## Computed minimum direct gaps for crystals of four elements

For this table we took 15 crystals of four elements and ran LAK calculations in VASP to get their minimum direct gaps. All the crystal structures had been relaxed beforehand with HSE06, and those were the structures the calculations used. The mean atomic mass was simply worked out from each formula and was not part of the calculated results.

| crystal | structure | mean atomic mass (u) | minimum direct gap (eV) |
|---|---|---|---|
| Cd4HgTe4Se | R3m | 124 | 0.494 |
| BeHg2PbTe4 | R3m | 141 | 0.569 |
| CdCu2SiTe4 | Ama2 | 97 | 0.788 |
| InCuSi2O6 | R3 | 33 | 1.024 |
| ZnCd4Te4Se | R3m | 110 | 1.062 |
| LaGa2Ag3O6 | C2/m | 58 | 1.617 |
| ZnAlSbTe | R3m | 85 | 1.849 |
| AlCdAsSe | R3m | 73 | 2.038 |
| Al4GaAsP4 | Cm | 38 | 2.598 |
| MgZn3Cd2S6 | P31m | 53 | 2.732 |
| Sr2HfTiO6 | I4/m | 50 | 3.373 |
| Ba3Zr2TiO9 | P-3m1 | 52 | 3.431 |
| Sc3In3WO12 | R3 | 45 | 3.631 |
| SrAlGaS4 | P4/nbm | 45 | 3.776 |
| Sc3Ga3WO12 | R3 | 38 | 3.995 |

- For minimum direct gap, the range ran from 0.494 eV for Cd4HgTe4Se up to 3.995 eV for Sc3Ga3WO12.
- On the whole, minimum direct gap and mean atomic mass pulled in opposite directions here. Where the minimum direct gap was larger, the mean atomic mass was mostly lower.
- An exception we marked was MgZn3Cd2S6. Its minimum direct gap of 2.732 eV was larger than the 1.024 eV of InCuSi2O6, but its mean atomic mass of 53 u came out higher than the 33 u of InCuSi2O6.
- We grouped together the 5 crystals that contain tellurium. Their minimum direct gap averaged 0.952 eV, while the other crystals averaged 2.821 eV.